## Values of transverse speed of sound, formation energy, longitudinal speed of sound and Young's modulus in crystals of space group Cm

This entry gives the calculated transverse speed of sound, formation energy, longitudinal speed of sound and Young's modulus for 13 crystals of space group Cm, obtained with PET-MAD-S 1.6 in UPET 0.3.1.

```
crystal,transverse speed of sound (km/s),formation energy (eV/atom),longitudinal speed of sound (km/s),Young's modulus (GPa)
Ag3Te2C3SN3,1.195,0.2965,2.944,14
In5Ag4AuSn2,1.247,0.0029,2.807,38
MgCdSn3Se5,1.301,-0.6472,3.099,27
InCd2SbS4Br2,1.580,-0.7468,3.084,30
Ga2In2SbAsP2,2.534,-0.3255,4.512,83
Ga6Sb4AsP,2.555,-0.2895,4.357,86
Al2Ga2InAs5,2.794,-0.4905,4.883,93
Ta5NbC3,2.842,-0.7072,5.351,290
AlGaInP3,3.293,-0.5331,5.833,104
WMo2N3,3.832,-0.4460,6.820,432
Hf4TaNb2C7,3.840,-0.9702,6.375,418
W2Si3Ge,3.928,-0.1820,6.231,381
Ti2TaNbSi8,4.101,-0.4792,6.865,236
```

At 432 GPa, the Young's modulus of WMo2N3 is the highest in the table. The lowest Young's modulus belongs to Ag3Te2C3SN3, with 14 GPa. The transverse speed of sound and the Young's modulus mostly rise together: a higher transverse speed of sound usually comes with a higher Young's modulus. Compared with WMo2N3, Ti2TaNbSi8 has a higher transverse speed of sound (4.101 km/s against 3.832 km/s) and still a Young's modulus that is lower (236 GPa against 432 GPa).

The calculations leave open whether all of these crystals can be made, and some of them exist only on paper.